Calculations with PBEsol in VASP gave the estimated Vickers hardness, volume per atom and longitudinal speed of sound of 10 crystals that contain indium, which are collected in the table below.

| crystal | structure | estimated Vickers hardness (GPa) | volume per atom (Å³) | longitudinal speed of sound (km/s) |
|---|---|---|---|---|
| GaInSbAs | Pmm2 | 4.17 | 28.39 | 4.0 |
| In2BSbAs2 | Imm2 | 5.43 | 24.27 | 4.4 |
| AlGaInSb3 | Cm | 4.00 | 30.72 | 4.0 |
| Al3InAs3P | Amm2 | 5.59 | 23.48 | 5.5 |
| GaIn2As2P | Cm | 4.98 | 25.31 | 4.5 |
| InBAsP | Pmm2 | 6.37 | 18.63 | 5.3 |
| Ga4InSbAs4 | R3m | 5.10 | 24.99 | 4.4 |
| AlIn3P4 | I-42m | 5.33 | 24.01 | 5.3 |
| AlIn2Sb2P | I-4m2 | 3.99 | 29.58 | 4.2 |
| In2SbAs | Pmn2_1 | 3.45 | 31.34 | 3.7 |

No crystal in the table exceeded In2SbAs in volume per atom (31.34 Å³), and none fell below InBAsP (18.63 Å³). The estimated Vickers hardness and the volume per atom generally moved in opposite directions: a higher estimated Vickers hardness mostly went with a smaller volume per atom. One exception was In2BSbAs2, whose estimated Vickers hardness of 5.43 GPa was higher than the 5.33 GPa of AlIn3P4, while its volume per atom, 24.27 Å³, was larger than that of AlIn3P4, 24.01 Å³.